# Band gaps of crystals that contain caesium

Below are 14 crystals that contain caesium with their band gaps, calculated with WC using GPAW 26.7.0. The geometries used here had been relaxed with r2SCAN first. The mean atomic mass is set by the formula alone, not by the calculations.

\begin{tabular}{lrr}
\hline
crystal & mean atomic mass (u) & band gap (eV) \\
\hline
Cs2CdPbBr6 (P4/mmm) & 106 & 0.6 \\
CsAu3S2 (P-3m1) & 131 & 2.0 \\
Cs2Sn2Br3Cl3 (Pmm2) & 85 & 0.8 \\
CsO2 (I4/mmm) & 55 & 0.0 \\
Cs2Se (Fdd2) & 115 & 1.8 \\
Cs2MnSe2 (Ibam) & 96 & 1.2 \\
CsSnI3 (cubic perovskite) & 126 & 0.3 \\
CsBe4P3 (P4/mmm) & 33 & 1.0 \\
CsPH2O4 (P2\_1/m) & 29 & 5.4 \\
CsPbI3 (Cmcm) & 144 & 2.3 \\
CsMo2BiO8 (P-3m1) & 55 & 3.5 \\
Cs3NbO8 (I-42m) & 52 & 2.9 \\
Cs2HfI3Br3 (R3m) & 118 & 2.4 \\
CsGa7 (R-3m) & 78 & 0.0 \\
\hline
\end{tabular}

Knowing the mean atomic mass of a crystal in this table says little about its band gap. Crystals that contain oxygen (4 of them) average 3.0 eV in band gap, against 1.2 eV for the remainder.